The table lists the density of states near the Fermi level and substitution energy of 10 point defects in crystals that contain niobium, calculated with PBE in the unnamed plane-wave code.

```
crystal	crystal structure	defect	DOS within 0.4 eV of the Fermi level (states/eV per atom)	substitution energy (eV)
Hf5NbCN5	P3m1	V-doped, cell of 36 atoms	0.32	1.5
NbCrW2P2	P4mm	Hf-doped, cell of 24 atoms	0.54	0.0
Ti2NbAlC2	P3m1	W-doped, cell of 48 atoms	0.33	0.9
NbSiC2	P3m1	Sc-doped, cell of 32 atoms	0.33	0.0
TiNbSiGe	Cm	Sc-doped, cell of 32 atoms	0.50	0.0
TaNbW2S8	–	I-doped, sheet, cell of 36 atoms	0.38	0.6
Hf2Nb3WN6	P3m1	Ta-doped, cell of 48 atoms	0.30	-2.7
NbN	NiAs type	V-doped, cell of 36 atoms	0.23	0.4
NbCrP	Pnma	Ni-doped, cell of 24 atoms	0.76	-0.4
ZrNbN2	P-6m2	S-doped, cell of 36 atoms	0.40	2.5
```

Of all entries, S-doped ZrNbN2 has the highest substitution energy, 2.5 eV, and Ta-doped Hf2Nb3WN6 the lowest, -2.7 eV. Sorting by substitution energy gives no clear order in density of states near the Fermi level. The mean substitution energy is -0.7 eV among the 3 crystals that contain tungsten and 0.7 eV among the others. Each defect is neutral, and its energy is defined by exchange of atoms with the pure elements.